The table lists band gap, effective electron mass and lattice parameter c for 8 crystals of space group P-4m2 that contain carbon. All values were calculated with PBE in VASP 6.6.1.

| crystal | band gap (eV) | electron mass (mₑ) | c (Å) |
|---|---|---|---|
| GeSnC14 | 1.67 | 0.414 | 3.948 |
| GeSiC2 | 1.50 | 0.307 | 4.486 |
| SiSnC2 | 1.14 | 0.307 | 4.762 |
| LuZnAlC2 | 0.62 | 0.418 | 5.521 |
| LuAlCdC2 | 0.59 | 0.206 | 5.727 |
| TiSiC2 | 0.43 | 0.514 | 4.639 |
| LuMgAlC2 | 0.39 | 0.278 | 5.594 |
| ScInCdC2 | 0.35 | 0.211 | 5.637 |

TiSiC2 has the largest effective electron mass in the table, 0.514 mₑ. LuAlCdC2 has the smallest effective electron mass, 0.206 mₑ. Crystals with a larger effective electron mass tend to have a smaller lattice parameter c.

One exception is LuZnAlC2. Its effective electron mass is larger than that of GeSiC2, 0.418 mₑ against 0.307 mₑ. Yet its lattice parameter c is larger, 5.521 Å against 4.486 Å. TiSiC2 and GeSnC14 are another exception. TiSiC2 has the larger effective electron mass, 0.514 mₑ against 0.414 mₑ. Yet its lattice parameter c is larger, 4.639 Å against 3.948 Å. GeSnC14 and LuZnAlC2 have nearly the same effective electron mass, 0.414 mₑ and 0.418 mₑ. Their lattice parameter c differs clearly, 3.948 Å against 5.521 Å.